Worked example: maximum shift of a host atom, outward shift of the neighbours and density of states near the Fermi level of point defects in crystals that contain aluminium

This table gives calculated values of maximum shift of a host atom, outward shift of the neighbours and density of states near the Fermi level for 8 point defects in crystals that contain aluminium. The calculations were done with PBEsol in GPAW.

| crystal | crystal structure | defect | max. shift of a host atom (Å) | mean outward shift of neighbours (Å) | DOS within 0.4 eV of the Fermi level (states/eV per atom) |
|---|---|---|---|---|---|
| TiAlCo4 | F-43m | Al vacancy, cell of 23 atoms | 0.165 | -0.02 | 1.27 |
| Al8Si3C3 | C2/m | Si vacancy (8-fold site), cell of 27 atoms | 0.508 | -0.23 | 0.25 |
| NbAl6W | C2/m | Al vacancy (next to 8 Al, 3 Nb and 1 W), cell of 23 atoms | 0.182 | -0.06 | 0.27 |
| TaNbAl6 | C2/m | Nb-on-Al antisite (next to 8 Al, 3 Nb and 1 Ta), cell of 24 atoms | 0.052 | 0.00 | 0.33 |
| Y2AlSi2 | Immm | Y vacancy, +1.5% biaxial strain in the (001) plane, cell of 34 atoms | 0.130 | -0.01 | 0.50 |
| SrAlGa | P-6m2 | Sr vacancy, cell of 23 atoms | 0.118 | -0.01 | 0.57 |
| Al5Co2 | P6_3/mmc | Al vacancy (next to 6 Al and 6 Co), cell of 27 atoms | 0.186 | -0.07 | 0.43 |
| VAl | WC type | Al-on-V antisite, cell of 36 atoms | 0.057 | 0.01 | 0.80 |

The outward shift of the neighbours ranges from -0.23 Å for the Si vacancy in Al8Si3C3 up to 0.01 Å for the Al-on-V antisite in VAl. There is a tendency here: the larger the maximum shift of a host atom, the smaller the outward shift of the neighbours. It does not hold for every pair. Compare the Al-on-V antisite in VAl with the Nb-on-Al antisite in TaNbAl6. Although the Al-on-V antisite in VAl has the larger maximum shift of a host atom of the two (0.057 Å and 0.052 Å), its outward shift of the neighbours of 0.01 Å is larger than the 0.00 Å of the Nb-on-Al antisite in TaNbAl6.